### Computed density of states near the Fermi level, volume per atom and Fermi velocity in crystals that contain gold

The following 10 crystals that contain gold are listed with their density of states near the Fermi level, volume per atom and Fermi velocity, as calculated with PBEsol in the unnamed program.

| crystal | structure | DOS within 0.2 eV of the Fermi level (states/eV per atom) | volume per atom (Å³) | mean Fermi velocity (×10⁵ m/s) |
|---|---|---|---|---|
| Zn3Au | Cu3Au type | 0.25 | 14.58 | 12.4 |
| AlCu2Au | Heusler | 0.26 | 13.55 | 12.4 |
| InAgAu2 | F-43m | 0.27 | 17.88 | 13.1 |
| AgAu3 | I4/mmm | 0.27 | 16.89 | 12.2 |
| AgAu2Pd | F-43m | 0.30 | 16.32 | 9.3 |
| NbAu2 | P6/mmm | 0.31 | 16.83 | 6.2 |
| AuSn | NiAs type | 0.32 | 22.55 | 11.4 |
| InAgAuSn | P3m1 | 0.33 | 22.10 | 10.6 |
| InAu | R-3m | 0.35 | 21.43 | 12.6 |
| In3Au | Pmm2 | 0.43 | 22.48 | 12.4 |

Of the crystals in the table, AuSn has the largest volume per atom at 22.55 Å³, and AlCu2Au has the smallest, at 13.55 Å³. Crystals with a larger volume per atom tend to have a higher density of states near the Fermi level as well.

One counterexample is InAgAu2, whose volume per atom of 17.88 Å³ is larger than that of NbAu2 (16.83 Å³), although its density of states near the Fermi level, 0.27 states/eV per atom, is lower than the 0.31 states/eV per atom of NbAu2. AuSn and In3Au have nearly the same volume per atom (22.55 Å³ and 22.48 Å³) but clearly different values of the density of states near the Fermi level: 0.32 states/eV per atom and 0.43 states/eV per atom.